## Ionisation energy, minimum direct gap and electron affinity for a set of films with (11-20) faces

This table covers 19 films with (11-20) faces. For each, it gives the ionisation energy, minimum direct gap and electron affinity, calculated with PBE in GPAW. We used structures relaxed with PBEsol.

```
crystal           crystal structure    film  ionisation energy (eV)  minimum direct gap (eV)  electron affinity (eV)
TiO2(11-20)                  P6_222   9.5 Å                   7.195                      2.9                    4.27
CdSe(11-20)                wurtzite   4.3 Å                   5.858                      2.2                    3.70
ZnCdSe2(11-20)                 P3m1   6.2 Å                   5.823                      2.0                    3.85
KNaF2(11-20)                   R-3m   8.7 Å                   5.803                      4.8                    1.05
Mg4TeSeS2(11-20)               P3m1  10.5 Å                   5.654                      2.3                    3.36
Al2GaInP4(11-20)               P3m1   5.9 Å                   5.565                      1.2                    4.38
RbKCl2(11-20)                  R-3m  11.3 Å                   5.534                      4.1                    1.42
Hg2SeS(11-20)                  P3m1   8.5 Å                   5.519                      0.9                    4.57
MgZnO2(11-20)                   R3m   9.7 Å                   5.510                      2.0                    3.58
GaTlAsP(11-20)                 P3m1   4.1 Å                   5.416                      1.7                    3.74
Al2PN(11-20)                   P3m1   5.2 Å                   5.356                      1.6                    3.92
Hg2TeS(11-20)                  P3m1   8.8 Å                   5.245                      0.9                    4.32
AlGaAsN(11-20)                 P3m1   5.3 Å                   4.990                      0.9                    4.45
GaIn2As3(11-20)                P3m1   8.4 Å                   4.926                      1.0                    3.93
InAlN2(11-20)                   R3m   4.9 Å                   4.881                      0.7                    4.33
GaInSbN(11-20)                 P3m1   3.9 Å                   4.749                      1.5                    3.24
HfSiC2(11-20)                   R3m  11.5 Å                   3.591                      0.7                    3.11
TiSiGeC(11-20)                 P3m1   3.6 Å                   3.414                      0.2                    3.18
KMgAs(11-20)                 P6_3mc   8.9 Å                   2.496                      0.6                    1.92
```

A trend links the two properties. When the minimum direct gap is larger, the ionisation energy is usually higher as well. An exception is RbKCl2(11-20). Its minimum direct gap of 4.1 eV is larger than the 2.0 eV of ZnCdSe2(11-20). Its ionisation energy of 5.534 eV is lower than the 5.823 eV of ZnCdSe2(11-20). The mean minimum direct gap is 3.2 eV among the 3 crystals that contain potassium and 1.4 eV among the remaining ones. The minimum direct gap ranges from 0.2 eV for TiSiGeC(11-20) to 4.8 eV for KNaF2(11-20).